**Calculated band gaps of crystals of two elements**

The table below contains 12 crystals of two elements, together with their band gaps as calculated in PySCF with HSE06. Before these calculations, the structures were relaxed with r2SCAN+rVV10. The mean atomic mass is given by the formula of each crystal and does not come from the calculations.

| crystal | structure | mean atomic mass (u) | band gap (eV) |
|---|---|---|---|
| TiS2 | CdI2 type | 37 | 0.585 |
| MoTe2 | P6_3/mmc | 117 | 1.171 |
| GeSe | Pnma | 76 | 1.404 |
| WSe2 | P6_3/mmc | 114 | 1.492 |
| PbS | Cmcm | 120 | 1.563 |
| GeS | Pnma | 52 | 1.724 |
| TlI | CsCl type | 166 | 2.057 |
| TlI | rock salt | 166 | 2.435 |
| TlI | Cmcm | 166 | 2.491 |
| SiC | P-6m2 | 20 | 2.557 |
| TlI | P6_3/mmc | 166 | 3.252 |
| BN | P-6m2 | 12 | 5.690 |

Among these crystals, the band gap of BN is the largest, at 5.690 eV. That of TiS2 is the smallest, at 0.585 eV. The mean atomic mass and the band gap show no clear relation in this table. The mean band gap is 1.291 eV for the 3 crystals that contain sulfur and 2.505 eV for the others.